This table covers 6 crystals of space group I-42d that contain phosphorus. For each it gives extinction coefficient at 589 nm, volume per atom and median optical transition energy, as calculated with HSE06 using VASP 6.6.1.

| crystal | extinction coefficient at 589 nm | volume per atom (Å³) | median optical transition energy (eV) |
|---|---|---|---|
| MgPbP2 | 0.55 | 26.20 | 4.144 |
| ZnSnP2 | 0.13 | 22.75 | 5.038 |
| CdGeP2 | 0.12 | 22.46 | 4.858 |
| BeGeP2 | 0.00 | 17.32 | 5.712 |
| MgSiP2 | 0.00 | 20.72 | 5.628 |
| MgGeP2 | 0.00 | 21.95 | 5.389 |

Crystals with a larger volume per atom mostly have a lower median optical transition energy. ZnSnP2 and CdGeP2 go against this. The volume per atom of ZnSnP2 is larger, 22.75 Å³ against 22.46 Å³. Yet its median optical transition energy is higher, 5.038 eV against 4.858 eV. Of these crystals, BeGeP2 has the highest median optical transition energy, at 5.712 eV. MgPbP2 has the lowest median optical transition energy, at 4.144 eV.